# Crystals of space group P-6m2: degree of spin polarisation near the Fermi level, net spin moment per atom and density of states near the Fermi level

This table summarizes degree of spin polarisation near the Fermi level, net spin moment per atom and density of states near the Fermi level of 10 crystals of space group P-6m2, as computed at the r2SCAN+rVV10 level with VASP 6.6.1. All structures had previously been relaxed at the PBE+D3(BJ) level. Unlike the other columns, the mean atomic mass comes from the formula alone.

```
crystal    mean atomic mass (u)  degree of spin polarisation (%)  net moment per atom (μB)  DOS within 0.2 eV of the Fermi level (states/eV per atom)
NbVS4                        45                             3.11                      0.12                                                       0.53
VWS4                         61                            57.48                      0.16                                                       0.14
VBiS4                        65                            18.74                      0.16                                                       0.53
NbReS4                       68                            21.07                      0.08                                                       0.55
VMoSe4                       77                            43.07                      0.16                                                       0.09
VBiAs2Cl2                    80                            52.73                      0.16                                                       0.67
VTeSe                        86                             0.76                      0.35                                                       0.31
VReSe4                       92                             5.10                      0.24                                                       0.53
VSbTe4                      114                            23.71                      0.18                                                       0.42
VBiTe4                      128                            20.06                      0.19                                                       0.47
```

With 0.35 μB, the net spin moment per atom of VTeSe is the largest in the set. At the other end, NbReS4 has 0.08 μB. Crystals with a higher mean atomic mass tend to have a larger net spin moment per atom as well. An exception is NbReS4, whose mean atomic mass of 68 u exceeds that of VWS4 (61 u), yet whose net spin moment per atom (0.08 μB) is smaller than that of VWS4 (0.16 μB). Among the 3 crystals that contain selenium, the mean net spin moment per atom is 0.25 μB. For all others it is 0.15 μB.